Below, 9 sheets that contain bismuth are listed together with their band gap and mean nearest-neighbour distance. All values were obtained from calculations with PBE+D3(BJ) in GPAW.

```
crystal                                  form  band gap (eV)  mean nearest-neighbour distance (Å)
NbBiCl                               3 layers          0.000                               2.6948
InBiPBr               turned 180°, Bi over Br          0.000                               2.8309
AgBiAsCl                             4 layers          0.000                               2.7230
NbBiSe2S2                        single layer          0.263                               2.5228
BiSb3Te4Se2                          2 layers          0.404                               2.9792
BiSbTe3      turned 180°, Te over a deeper Te          0.514                               3.0488
Bi2Te2Se              turned 180°, Te over Se          0.549                               3.0141
Bi2TeSe2                 parallel, Se over Te          0.708                               2.9423
Ta2BiPS4O4                           2 layers          1.885                               2.0665
```

Within this set, the band gap gives no clear indication of the mean nearest-neighbour distance.